### Point defects in crystals that contain scandium: maximum atomic spin moment, maximum gap near the Fermi level and change in volume per atom

Calculations with PBEsol in the unnamed plane-wave code provided the maximum atomic spin moment, maximum gap near the Fermi level and change in volume per atom for the 18 point defects in crystals that contain scandium in the following table.

```
crystal      crystal structure                      defect  max. spin moment of an atom (μB)  max. gap near the Fermi level (eV)  change in volume (%)
ScAl3O6                     R3   F-doped, cell of 40 atoms                              0.17                                5.04                 1.020
LuScSi2O7                   C2  Al-doped, cell of 44 atoms                              0.31                                4.63                 1.122
ScNbO4                    P2/c  Ca-doped, cell of 24 atoms                              0.09                                3.58                 3.122
LaScO3                    Pnma                    12.5% Ti                              0.50                                3.33                -0.871
Sc2AlGaO6                   R3  Sn-doped, cell of 40 atoms                              0.15                                3.18                 2.297
ScAl2GaN4                   Pm  Cd-doped, cell of 32 atoms                              0.12                                2.76                 2.223
ScVO4                 I4_1/amd  Hf-doped, cell of 48 atoms                              0.09                                2.68                 1.995
Sc2O3                     C2/m   N-doped, cell of 30 atoms                              0.55                                2.63                 0.592
Y2Sc4O9                     R3                     11.1% N                              0.58                                2.39                 0.651
ScN                zinc blende  Cd-doped, cell of 32 atoms                              0.11                                2.34                 0.678
ScTaO4                    P2/c                    12.5% Ir                              0.86                                2.02                -0.288
ScGaIn2O6                   R3  Hg-doped, cell of 40 atoms                              0.15                                1.83                 0.666
ScV2AgO7                    C2  Mo-doped, cell of 33 atoms                              0.27                                1.55                 0.169
ScFeBi2O6                   R3  Sn-doped, cell of 40 atoms                              3.56                                1.04                 1.772
Sc2GaInN4               P2_1/m  Cd-doped, cell of 32 atoms                              0.14                                1.01                 1.969
ScAl2N3                 P6_3mc  Fe-doped, cell of 36 atoms                              3.22                                0.93                -1.473
BaSc2Se4O12                P-1  Fe-doped, cell of 38 atoms                              2.68                                0.93                -0.771
ScAlIn3N5                  R3m   C-doped, cell of 30 atoms                              0.31                                0.46                 0.750
```

Where the change in volume per atom is larger, the maximum atomic spin moment is in most cases smaller. This does not hold for Sn-doped ScFeBi2O6 and Mo-doped ScV2AgO7. The change in volume per atom of Sn-doped ScFeBi2O6 is larger (1.772 % against 0.169 %), while its maximum atomic spin moment is larger (3.56 μB against 0.27 μB). Likewise, the pair of Al-doped LuScSi2O7 and Hg-doped ScGaIn2O6 does not follow the pattern, since Al-doped LuScSi2O7 has the larger change in volume per atom (1.122 % against 0.666 %) while its maximum atomic spin moment (0.31 μB) is larger than that of Hg-doped ScGaIn2O6 (0.15 μB).